### Crystals of space group P4/mmm: effective electron mass and band gap

PBE calculations in SIESTA give the effective electron mass and band gap of the 12 crystals of space group P4/mmm listed here. These calculations use structures previously relaxed with PBEsol.

| crystal | electron mass (mₑ) | band gap (eV) |
|---|---|---|
| Mg2ZrHfO6 | 0.245 | 0.7 |
| BaSrTi2O6 | 0.559 | 1.8 |
| Sr3Ti2SnO9 | 0.608 | 1.9 |
| HfSnPb2O6 | 0.292 | 2.4 |
| Ca2HfSnO6 | 0.320 | 2.8 |
| La2ScGaO6 | 0.630 | 2.9 |
| LaYGa2O6 | 0.535 | 3.1 |
| Ba2ZrHfO6 | 0.486 | 3.3 |
| CaHf2PbO6 | 0.627 | 3.3 |
| Ca2ZrHfO6 | 0.500 | 3.4 |
| Sr2ZrHfO6 | 0.490 | 3.4 |
| BaCaHf2O6 | 0.469 | 3.6 |

Here the effective electron mass says little about the band gap. The 8 crystals that contain hafnium have a mean effective electron mass of 0.429 mₑ, the others one of 0.583 mₑ.